# Density of states near the Fermi level and defect formation energy across point defects in crystals that contain copper

Below are density of states near the Fermi level and defect formation energy of 11 point defects in crystals that contain copper. None of the values is measured. They were computed in GPAW with PBEsol.

```
crystal     crystal structure                                             defect  DOS within 0.4 eV of the Fermi level (states/eV per atom)  defect formation energy (eV)
Al4NiCuW2              P4/mmm                       Ni vacancy, cell of 31 atoms                                                        0.8                           1.9
LaCu2                  P6/mmm                       Cu vacancy, cell of 35 atoms                                                        0.7                           0.5
Al3CuIrMo3               P3m1                Ir-on-Cu antisite, cell of 32 atoms                                                        0.6                          -2.0
Al4CuRu                  I422                       Ru vacancy, cell of 23 atoms                                                        0.4                           2.1
Al6Cu                    C2/m  Cu-on-Al antisite (site 3 of 3), cell of 35 atoms                                                        0.4                           0.1
Cu2NF                   P-4m2                        N vacancy, cell of 31 atoms                                                        0.4                          -1.4
AlCu                     R-3m                       Al vacancy, cell of 31 atoms                                                        0.4                           1.3
SrLaCuO4                 I4mm                       La vacancy, cell of 34 atoms                                                        0.3                          10.2
Cu3Au              Cu3Au type                Au-on-Cu antisite, cell of 32 atoms                                                        0.3                           0.4
SrCu2Sb2               P4/nmm  Cu-on-Sb antisite (4-fold site), cell of 30 atoms                                                        0.3                           0.7
CaCuP                P6_3/mmc                   P interstitial, cell of 25 atoms                                                        0.3                           1.6
```

In this set, the defect formation energy does not follow the density of states near the Fermi level in any clear way. The defect formation energy spans from -2.0 eV for the Ir-on-Cu antisite in Al3CuIrMo3 to 10.2 eV for the La vacancy in SrLaCuO4.

Defects are treated as neutral. The reference for exchanged atoms is the pure elements.